Calculated heat capacity at 300 K, Young's modulus and lattice parameter a of crystals with the Heusler structure

The table below lists the heat capacity at 300 K, Young's modulus and lattice parameter a of 10 crystals with the Heusler structure, calculated with PBEsol in VASP 6.6.1.

| crystal | isobaric heat capacity at 300 K (J/(K·mol of atoms)) | Young's modulus (GPa) | a (Å) |
|---|---|---|---|
| LiAg2Sn | 25.0 | 58 | 6.55 |
| LiAlCu2 | 22.7 | 121 | 5.82 |
| AlGaRu2 | 23.7 | 286 | 5.97 |
| YInAu2 | 25.5 | 74 | 6.88 |
| TiInAu2 | 25.6 | 70 | 6.56 |
| Al2CoCu | 23.2 | 185 | 5.78 |
| LiAl2Ir | 22.0 | 177 | 5.99 |
| TiGaCu2 | 24.3 | 137 | 5.94 |
| TaInNi2 | 24.9 | 165 | 6.10 |
| TiAlAu2 | 24.9 | 85 | 6.37 |

For heat capacity at 300 K, the extremes are TiInAu2 with 25.6 J/(K·mol of atoms) and LiAl2Ir with 22.0 J/(K·mol of atoms). There is a tendency for the heat capacity at 300 K to be higher where the lattice parameter a is larger. This does not hold for LiAl2Ir and Al2CoCu. The lattice parameter a of LiAl2Ir is larger (5.99 Å against 5.78 Å), while its heat capacity at 300 K is lower (22.0 J/(K·mol of atoms) against 23.2 J/(K·mol of atoms)). Averaged over the 5 crystals that contain aluminium, the heat capacity at 300 K is 23.3 J/(K·mol of atoms), compared with 25.1 J/(K·mol of atoms) for the rest.